**Survey of volume per atom, density of states near the Fermi level and density across crystals that contain oxygen**

For 14 crystals that contain oxygen, the volume per atom, density of states near the Fermi level and density were calculated with LDA using Quantum ESPRESSO, and the results are collected in the table below. The column for mean atomic mass follows from each formula alone and is independent of the calculations.

| crystal | structure | volume per atom (Å³) | DOS within 0.2 eV of the Fermi level (states/eV per atom) | mean atomic mass (u) | density (g/cm³) |
|---|---|---|---|---|---|
| WO2 | fluorite | 9.6 | 1.37 | 71.9 | 12.507 |
| TiIrO3 | R3c | 10.2 | 0.90 | 57.6 | 9.353 |
| CuO2 | R-3m | 9.3 | 0.84 | 31.8 | 5.686 |
| Zn2CuO3 | P3m1 | 11.1 | 0.47 | 40.4 | 6.022 |
| TaNbO4 | Cmmm | 11.4 | 0.46 | 56.3 | 8.169 |
| TaWO4 | Cmmm | 11.1 | 0.44 | 71.5 | 10.674 |
| WBrO2 | P4/mmm | 18.2 | 0.44 | 73.9 | 6.759 |
| CdPdO2 | P4/mmm | 11.8 | 0.42 | 62.7 | 8.830 |
| TaO | Pm-3m | 12.0 | 0.30 | 98.5 | 13.597 |
| V2O5 | I4/mmm | 14.9 | 0.29 | 26.0 | 2.904 |
| Sr2TiMoO6 | P4/mmm | 11.8 | 0.24 | 41.5 | 5.862 |
| TiMn2AuO4 | Pmmm | 11.1 | 0.23 | 52.3 | 7.806 |
| Sr2TiNbO6 | P4/mmm | 12.1 | 0.18 | 41.2 | 5.651 |
| PbSbNO2 | P4/mmm | 13.0 | 0.10 | 75.0 | 9.557 |

As a rule, though not without exceptions, the crystals with a higher density of states near the Fermi level are those with a smaller volume per atom. One departure from the trend involves WBrO2 and TiMn2AuO4. The density of states near the Fermi level is 0.44 states/eV per atom for WBrO2 and 0.23 states/eV per atom for TiMn2AuO4, whereas the volume per atom is 18.2 Å³ and 11.1 Å³ respectively, so the volume per atom of WBrO2 is larger despite its higher density of states near the Fermi level. The density of states near the Fermi level ranges from 0.10 states/eV per atom for PbSbNO2 up to 1.37 states/eV per atom for WO2.